VASP calculations with r2SCAN supplied the maximum atomic spin moments of the 13 crystals of two elements tabulated below. All structures were first relaxed with PBE. Mean atomic masses in the table come directly from the formulas, not from the calculations.

\begin{tabular}{lrr}
\hline
crystal & mean atomic mass (u) & max. spin moment of an atom (μB) \\
\hline
MnFe7 (P2/m) & 55.7 & 3.21 \\
MnNi (P4/mmm) & 56.8 & 3.82 \\
MnNi (CsCl type) & 56.8 & 3.83 \\
Fe4Pd (R-3m) & 66.0 & 2.98 \\
Co3Rh (P-6m2) & 69.9 & 1.98 \\
Ni3Pd (P4/mmm) & 70.6 & 0.92 \\
Co3Pd (Cu3Au type) & 70.8 & 2.04 \\
Co2Pd (CdI2 type) & 74.8 & 1.99 \\
FePd (R-3m) & 81.1 & 3.18 \\
CuRh2 (I4/mcm) & 89.8 & 1.14 \\
CoIr (P4/nmm) & 125.6 & 2.01 \\
CoPt (CsCl type) & 127.0 & 2.20 \\
MnHg (CsCl type) & 127.8 & 4.15 \\
\hline
\end{tabular}

Sorting the table by maximum atomic spin moment does not bring the mean atomic masses into any clear order. Similar maximum atomic spin moment does not imply similar mean atomic mass: Co3Rh (1.98 μB, 69.9 u) and CoIr (2.01 μB, 125.6 u) show this. The 4 crystals that contain manganese have a mean maximum atomic spin moment of 3.75 μB. The others average 2.05 μB. Between Ni3Pd, at 0.92 μB, and MnHg, at 4.15 μB, lie all other maximum atomic spin moments of the table.